Maximum shift of a host atom and defect formation energy in a set of point defects in crystals that contain nitrogen

This table gathers calculated maximum shift of a host atom and defect formation energy for 12 point defects in crystals that contain nitrogen. The calculations were done in Quantum ESPRESSO 7.5 with PBE.

```json
[
  {"crystal": "Si3Ge3N8", "crystal structure": "R3", "defect": "N vacancy (next to 1 Ge and 2 Si), cell of 27 atoms", "max. shift of a host atom (Å)": 0.3, "defect formation energy (eV)": 3.8},
  {"crystal": "B4P3N", "crystal structure": "Pmm2", "defect": "Li interstitial, cell of 33 atoms", "max. shift of a host atom (Å)": 0.1, "defect formation energy (eV)": 2.2},
  {"crystal": "AlGa2In3N6", "crystal structure": "P3m1", "defect": "In vacancy (site 1 of 3), cell of 35 atoms", "max. shift of a host atom (Å)": 0.2, "defect formation energy (eV)": 5.5},
  {"crystal": "Ga2PN", "crystal structure": "P3m1", "defect": "P vacancy (site 1 of 3), cell of 35 atoms", "max. shift of a host atom (Å)": 0.3, "defect formation energy (eV)": 1.6},
  {"crystal": "Al3InN4", "crystal structure": "Pm-3m", "defect": "Al vacancy, cell of 31 atoms", "max. shift of a host atom (Å)": 0.2, "defect formation energy (eV)": 4.9},
  {"crystal": "InAlN2", "crystal structure": "Pmn2_1", "defect": "H interstitial, cell of 33 atoms", "max. shift of a host atom (Å)": 0.2, "defect formation energy (eV)": 1.5},
  {"crystal": "ZrSi4GeN8", "crystal structure": "I-4", "defect": "N vacancy (next to 2 Si), cell of 27 atoms", "max. shift of a host atom (Å)": 0.3, "defect formation energy (eV)": 3.0},
  {"crystal": "Si3N4", "crystal structure": "Fd-3m", "defect": "N interstitial, cell of 29 atoms", "max. shift of a host atom (Å)": 0.6, "defect formation energy (eV)": 8.1},
  {"crystal": "AlN", "crystal structure": "zinc blende", "defect": "N vacancy, cell of 53 atoms", "max. shift of a host atom (Å)": 0.0, "defect formation energy (eV)": 2.9},
  {"crystal": "TiCrN2", "crystal structure": "P4/mmm", "defect": "N vacancy (next to 2 Cr and 4 Ti), cell of 31 atoms", "max. shift of a host atom (Å)": 0.1, "defect formation energy (eV)": 2.0},
  {"crystal": "ZrN", "crystal structure": "I4/mmm", "defect": "H interstitial, −0.75% biaxial strain in the (001) plane, cell of 33 atoms", "max. shift of a host atom (Å)": 0.1, "defect formation energy (eV)": 1.5},
  {"crystal": "Hf5SiN8", "crystal structure": "F-43m", "defect": "Hf vacancy (4-fold site), cell of 27 atoms", "max. shift of a host atom (Å)": 0.1, "defect formation energy (eV)": 11.9}
]
```

If we split the table, the 4 crystals that contain silicon come to a mean defect formation energy of 6.7 eV, compared with 2.8 eV for the others. We see no clear link between the defect formation energy and the maximum shift of a host atom among these crystals.